Here 15 crystals of space group Pm are set side by side by their volume per atom, minimum optical phonon frequency and maximum zone-centre phonon frequency without LO shift. Every value was computed with PET-OMat-S+D3(BJ) using UPET.

| crystal | volume per atom (Å³) | min. optical phonon at Γ (cm⁻¹) | max. phonon at Γ, no LO shift (cm⁻¹) |
|---|---|---|---|
| CrMoSO5 | 17.12 | 44 | 979.5 |
| TaNbSb2O10 | 13.98 | -34 | 954.7 |
| TaNbV2O10 | 12.63 | -419 | 941.3 |
| NbVO5 | 12.56 | -398 | 822.7 |
| Al2InBP4 | 18.84 | 81 | 650.2 |
| Al2InBAs4 | 21.45 | 59 | 563.8 |
| Al2InBSb4 | 27.31 | 40 | 501.5 |
| WMo3Se3S5 | 18.35 | 26 | 444.6 |
| GeSnSe2S2 | 22.62 | 72 | 324.9 |
| PtSnSe2S2 | 21.11 | 93 | 310.2 |
| W4Te3Se5 | 21.89 | 21 | 289.2 |
| Ga4Te3Se | 28.55 | 43 | 281.3 |
| Sb4Te2SeS3 | 26.95 | 34 | 254.0 |
| HgPb3SeS3 | 31.43 | -25 | 244.0 |
| GaSb3Te4Se2 | 28.09 | 41 | 182.4 |

At one end of the range stands CrMoSO5, whose maximum zone-centre phonon frequency without LO shift of 979.5 cm⁻¹ is the highest here. At the other end is GaSb3Te4Se2, with 182.4 cm⁻¹. As a rule, crystals with a larger volume per atom here have a lower maximum zone-centre phonon frequency without LO shift, though the pattern is not without exceptions. The trend does not always hold. CrMoSO5 has a larger volume per atom than NbVO5 (17.12 Å³ against 12.56 Å³), yet its maximum zone-centre phonon frequency without LO shift is higher: 979.5 cm⁻¹ compared with 822.7 cm⁻¹. The series Al2InBP4 650.2 cm⁻¹, Al2InBAs4 563.8 cm⁻¹, Al2InBSb4 501.5 cm⁻¹ shows how the maximum zone-centre phonon frequency without LO shift decreases step by step as one element is swapped for its heavier group neighbours. A negative number in this table of phonon frequencies does not describe a real vibration at all. It stands for an imaginary frequency, and it shows that the structure is not stable in this arrangement.